Here we consider 9 crystals that contain selenium and report their effective hole mass, effective electron mass and band gap, which were calculated at the LDA level with Quantum ESPRESSO. The structures used here had previously been relaxed with PBE. Note that the mean atomic mass is determined by the composition, not by the calculations.

| crystal | hole mass (mₑ) | electron mass (mₑ) | band gap (eV) | mean atomic mass (u) |
|---|---|---|---|---|
| CaHgGeSe3 (P-6) | 0.77 | 1.4 | 0.620 | 92 |
| TaCu3SeS3 (R3m) | 0.74 | 1.2 | 1.750 | 68 |
| TaBiSe4 (I4_1/a) | 0.47 | 0.6 | 0.439 | 118 |
| ZnPbTeSe (R3m) | 0.55 | 0.4 | 0.798 | 120 |
| Li4SeS (R-3m) | 0.62 | 0.4 | 2.822 | 23 |
| Ge5Te3SeS (Cm) | 0.25 | 0.2 | 0.534 | 86 |
| Pb2SeS (Pmm2) | 0.12 | 0.1 | 0.352 | 131 |
| ZnCdSeS (Pmm2) | 0.18 | 0.1 | 0.606 | 72 |
| Zn4TeSe3 (P-43m) | 0.16 | 0.1 | 0.705 | 78 |

The largest effective hole mass in the table belongs to CaHgGeSe3 (0.77 mₑ), and the smallest to Pb2SeS (0.12 mₑ). On the whole, the effective hole mass is larger where the effective electron mass is larger, although the trend is not strict. Among the departures from this tendency is TaBiSe4. Its effective electron mass of 0.6 mₑ exceeds the 0.4 mₑ of Li4SeS, whereas its effective hole mass (0.47 mₑ) is smaller than the 0.62 mₑ found for Li4SeS.